Band gaps for a set of crystals of three elements

Calculations with r2SCANh in VASP were carried out for 11 crystals of three elements, and the resulting band gaps are tabulated below. Prior to these calculations, each crystal structure was relaxed with PBEsol. No calculation is needed for the mean atomic mass, which is determined by the formula of each crystal.

```
crystal,mean atomic mass (u),band gap (eV)
Cs2SnF6 (P-3m1),55,7.5
NaSbF6 (Fm-3m),32,7.0
Cs2TiCl6 (Fm-3m),58,3.4
PbZrO3 (P4mm),69,3.2
PbPS3 (P2_1/c),67,3.1
TaVO5 (Pmc2_1),45,2.7
K5AgTe3 (P-62m),76,2.1
Mg5ZnSe6 (Cmmm),55,1.7
BaCd2P2 (P-3m1),85,1.7
PbPTe3 (P2_1/c),124,1.1
HfPtSi (Pnma),134,0.0
```

The band gap ranges from 0.0 eV for HfPtSi to 7.5 eV for Cs2SnF6. As a rule, though not without exceptions, the mean atomic mass is lower for those crystals whose band gap is larger. The trend does not hold for PbZrO3 and Mg5ZnSe6: although PbZrO3 has the larger band gap of the two (3.2 eV against 1.7 eV), its mean atomic mass of 69 u is higher than the 55 u of Mg5ZnSe6.